For 15 crystals that contain zinc, the table gives effective electron mass, formation energy, density and mean nearest-neighbour distance as calculated with PBEsol in VASP.

| crystal | structure | electron mass (mₑ) | formation energy (eV/atom) | density (g/cm³) | mean nearest-neighbour distance (Å) |
|---|---|---|---|---|---|
| Sr2ZnWO6 | Fm-3m | 1.603 | -2.5406 | 6.9 | 2.108 |
| Mg2ZnBe2O5 | Imm2 | 0.392 | -2.4163 | 3.7 | 1.761 |
| Zn3Al2GaIn3O12 | Cm | 0.232 | -1.9976 | 5.9 | 1.954 |
| ZnGa2In2CdO8 | Pm | 0.167 | -1.6583 | 6.5 | 2.007 |
| MgZn3CdO5 | Cm | 0.144 | -1.6225 | 5.4 | 1.990 |
| Rb4ZnHgCl8 | Pm | 0.761 | -1.5610 | 3.3 | 2.631 |
| Zn3CdSn2O8 | Pm | 0.151 | -1.4995 | 6.6 | 1.998 |
| Sc2ZnSnN4 | Pm | 0.182 | -0.8923 | 5.0 | 2.051 |
| MgZnCd2Se4 | P222_1 | 0.101 | -0.7437 | 5.0 | 2.526 |
| MgZn4Hg3S8 | R3m | 0.104 | -0.6184 | 5.4 | 2.367 |
| MgZnHg2S4 | P3m1 | 0.088 | -0.6153 | 5.6 | 2.429 |
| MgZnCd2Te3Se | P1 | 0.095 | -0.5452 | 5.3 | 2.593 |
| Zn4Te2SeS | R3m | 0.094 | -0.5169 | 5.4 | 2.458 |
| Zn6Te3Se2S | P3m1 | 0.089 | -0.5133 | 5.4 | 2.460 |
| Zn4CdTe5 | R3m | 0.076 | -0.3838 | 5.8 | 2.642 |

The mean nearest-neighbour distance is largest for Zn4CdTe5 (2.642 Å) and smallest for Mg2ZnBe2O5 (1.761 Å). Crystals with a larger mean nearest-neighbour distance mostly have a higher formation energy as well, though not without exceptions. Against the trend, the formation energy of Rb4ZnHgCl8 (-1.5610 eV/atom) is lower than that of MgZnHg2S4 (-0.6153 eV/atom), even though the mean nearest-neighbour distance of Rb4ZnHgCl8 is larger, 2.631 Å against 2.429 Å. The same kind of exception occurs for Sr2ZnWO6 against MgZn3CdO5. With 2.108 Å, Sr2ZnWO6 has the larger mean nearest-neighbour distance of the two (1.990 Å for MgZn3CdO5), while its formation energy of -2.5406 eV/atom is lower than the -1.6225 eV/atom of MgZn3CdO5.

Whether every crystal here can actually be made is not shown by these calculations. Some are known only on paper.